### Bismuth-doped crystals and their substitution energy and change in volume per atom

This table covers substitution energy and change in volume per atom for 9 bismuth-doped crystals. The numbers come from calculations. They were run in Quantum ESPRESSO with PBE.

```
crystal	crystal structure	defect	substitution energy (eV)	change in volume (%)
ZrTi2Pb3O9	P4mm	Bi-doped, cell of 30 atoms	1.39	-2.2
Si8GeSn	R3m	Bi-doped, cell of 40 atoms	1.05	0.3
Cd4Te3Se	P3m1	Bi-doped, cell of 32 atoms	1.75	0.4
Ag4SeS	Amm2	Bi-doped, cell of 24 atoms	1.25	2.1
SrZrO3	Imma	Bi-doped, cell of 30 atoms	8.11	2.3
MgMn2Te3	P-3m1	Bi-doped, cell of 36 atoms	0.90	2.3
ZrMnO3	R3c	Bi-doped, cell of 40 atoms	3.37	2.5
ZrTi2N3	Immm	Bi-doped, cell of 30 atoms	7.72	4.6
Ir3WO8	Immm	Bi-doped, cell of 24 atoms	-0.46	4.7
```

Among these crystals, Bi-doped Ir3WO8 has the largest change in volume per atom. Bi-doped ZrTi2Pb3O9 has the smallest one. Compare the change in volume per atom with the substitution energy. No clear pattern appears.

The defects are neutral. Their energies refer to atoms exchanged with the pure elements.